# Comparison of distance to the site's neighbours and change in volume per atom across point defects in crystals that contain sulfur

For 7 point defects in crystals that contain sulfur, the distance to the site's neighbours and change in volume per atom were calculated with PBE+D3(BJ), using VASP 6.6.1, and the results are collected in the following table.

| crystal | crystal structure | defect | mean distance to neighbours (Å) | change in volume (%) |
|---|---|---|---|---|
| WMoS4 | P-6m2 | Fe-doped, +2% biaxial strain in the (0001) plane, cell of 24 atoms | 2.34 | -0.5 |
| Mo2SeS3 | P3m1 | 8.33% P | 2.42 | -1.2 |
| HfSnS4 | P-3m1 | Nb-doped, cell of 24 atoms | 2.50 | -2.1 |
| WTeS | C2/m | 12.5% In | 2.52 | 3.2 |
| Mo2Se3S | P3m1 | 25% Nb | 2.57 | 1.6 |
| HfS3 | P2_1/m | Sc-doped, +1.5% biaxial strain in the (001) plane, cell of 32 atoms | 2.65 | -0.1 |
| TaWSe2S2 | P-6m2 | 25% Bi | 2.79 | 3.4 |

The largest distance to the site's neighbours in the table is found for TaWSe2S2 with 25% Bi, at 2.79 Å, and the smallest distance to the site's neighbours for Fe-doped WMoS4, at 2.34 Å. The distance to the site's neighbours and the change in volume per atom are seen to rise together in most cases, so that crystals with a larger distance to the site's neighbours tend to show a larger change in volume per atom. If Nb-doped HfSnS4 is compared with Fe-doped WMoS4, the tendency is seen to be reversed. The distance to the site's neighbours of Nb-doped HfSnS4 (2.50 Å) is larger than that of Fe-doped WMoS4 (2.34 Å), whereas its change in volume per atom (-2.1 %) is smaller than that of Fe-doped WMoS4 (-0.5 %). For the 3 crystals that contain molybdenum, the distance to the site's neighbours averages 2.44 Å. The remaining crystals average 2.62 Å.